These 13 crystals that contain lithium are listed with their minimum direct gaps, which we calculated with PBE0@PBE in GPAW. Structure relaxation was done first, with r2SCAN, and the values here build on those structures. The formula alone gives the mean atomic mass. It does not depend on the calculations.

\begin{tabular}{lrrr}
\hline
crystal & structure & minimum direct gap (eV) & mean atomic mass (u) \\
\hline
LiF & rock salt & 12.476 & 13 \\
LiNO3 & R-3c & 6.413 & 14 \\
LiSi2N3 & Cmc2\_1 & 7.792 & 18 \\
LiAsF6 & R-3 & 9.162 & 24 \\
LiNbO3 & R-3c & 5.242 & 30 \\
LiNbN2 & R-3m & 3.235 & 32 \\
NaLi2Sb & Heusler & 3.002 & 40 \\
LiInS2 & I-42d & 3.893 & 46 \\
LiTaO3 & R-3c & 5.856 & 47 \\
BaLi2Ta2O7 & I4/mmm & 5.036 & 52 \\
LiI & rock salt & 5.970 & 67 \\
Li2TlSb & Heusler & 0.962 & 85 \\
Li2HgI4 & I-4 & 3.772 & 103 \\
\hline
\end{tabular}

As the minimum direct gap goes up, the mean atomic mass mostly goes down. LiI breaks this: its minimum direct gap is larger than that of LiNbN2, 5.970 eV against 3.235 eV, yet its mean atomic mass is higher, 67 u against 32 u. Looking at minimum direct gap, the range runs from 0.962 eV for Li2TlSb up to 12.476 eV for LiF.